Calculated with PBE in GPAW 26.7.0, the distance to the site's neighbours, change in volume per atom and maximum gap near the Fermi level of 7 point defects in crystals that contain iodine are collected in the table below.

<table>
<tr><th>crystal</th><th>crystal structure</th><th>defect</th><th>mean distance to neighbours (Å)</th><th>change in volume (%)</th><th>max. gap near the Fermi level (eV)</th></tr>
<tr><td>CsI3</td><td>Pnma</td><td>12.5% Ba</td><td>3.9014</td><td>-2.2</td><td>0.90</td></tr>
<tr><td>BaI2</td><td>P-62m</td><td>5.56% Se</td><td>3.2642</td><td>-0.5</td><td>2.02</td></tr>
<tr><td>PbICl</td><td>Pnma</td><td>Te-doped, cell of 24 atoms</td><td>3.1941</td><td>2.5</td><td>2.02</td></tr>
<tr><td>LiI</td><td>wurtzite</td><td>Te-doped, cell of 36 atoms</td><td>2.8775</td><td>0.3</td><td>3.20</td></tr>
<tr><td>CsPbI3</td><td>I4/mcm</td><td>16.7% S</td><td>2.6364</td><td>-8.4</td><td>1.06</td></tr>
<tr><td>Cu5AgI6</td><td>Pm</td><td>16.7% Te</td><td>2.5649</td><td>-1.5</td><td>0.90</td></tr>
<tr><td>NaAlAsI</td><td>Fmmm</td><td>12.5% Se, +1% biaxial strain in the (010) plane</td><td>2.4912</td><td>-0.7</td><td>1.13</td></tr>
</table>

Where the maximum gap near the Fermi level is larger, the change in volume per atom is usually larger too. The tendency does not hold for CsPbI3 with 16.7% S and Cu5AgI6 with 16.7% Te. Of the two, CsPbI3 with 16.7% S has the larger maximum gap near the Fermi level (1.06 eV against 0.90 eV), while its change in volume per atom is smaller: -8.4 % against -1.5 %.